**Calculated density of states near the Fermi level, work function and maximum atomic spin moment of films that contain manganese**

The density of states near the Fermi level, work function and maximum atomic spin moment of 8 films that contain manganese were calculated with LDA in GPAW 26.7.0 and are listed below. All structures were first relaxed with PBEsol.

```
crystal         crystal structure                    film  DOS within 0.2 eV of the Fermi level (states/eV per atom)  work function (eV)  max. spin moment of an atom (μB)
MnAu4(110)                   I4/m                  13.7 Å                                                      0.382                 5.1                             3.839
MnBe3(111)             Cu3Au type                   9.3 Å                                                      0.500                 5.3                             0.262
MnTe(11-20)              wurtzite                   6.6 Å                                                      0.606                 4.9                             4.198
MnSe(001)                       –  8 Å, Mn at the surface                                                      0.561                 4.6                             3.965
MnAlGe(001)                P4/nmm                   5.8 Å                                                      0.539                 4.8                             2.038
MnZn2Se3(001)                   –  8 Å, Zn at the surface                                                      0.384                 4.7                             3.713
SrMn2P2(11-20)              P-3m1                   7.5 Å                                                      0.656                 3.5                             2.425
LiMnAs(100)                P4/nmm                   9.6 Å                                                      0.594                 3.7                             2.753
```

The maximum atomic spin moment is largest for MnTe(11-20) (4.198 μB) and smallest for MnBe3(111) (0.262 μB). Density of states near the Fermi level and maximum atomic spin moment appear unrelated in these data.